**Calculated density and formation energy of crystals of three elements**

Here we report calculated density and formation energy for 16 crystals of three elements. All values come from MACE-MPA-0 calculations run in MACE 0.3.16.

| crystal | structure | density (g/cm³) | formation energy (eV/atom) |
|---|---|---|---|
| MnPt6Si | P4/mmm | 17.302 | -0.35 |
| MnPtP | P-62m | 10.759 | -0.43 |
| GdPd3B | Pm-3m | 9.961 | -0.60 |
| ErInNi4 | F-43m | 9.858 | -0.41 |
| CrPtSb2 | P-3m1 | 9.791 | -0.21 |
| NiIrSi2 | Pm | 9.508 | -0.60 |
| YRuBi | half-Heusler | 8.926 | -0.24 |
| ZrCrCu6 | Pmm2 | 7.930 | 0.05 |
| LaGd3O6 | Pm | 7.816 | -3.58 |
| NdGaO3 | R-3c | 7.349 | -2.78 |
| ScNbGa2 | P4/mmm | 6.597 | -0.42 |
| PbSnS2 | Imma | 6.187 | -0.47 |
| LiMg2Hg | Heusler | 5.468 | -0.25 |
| GaIn3As4 | Pmm2 | 5.248 | -0.26 |
| TiMoSi4 | F222 | 5.164 | -0.52 |
| Al3AsP2 | Cc | 2.804 | -0.59 |

The formation energy and the density vary largely independently of each other across the table.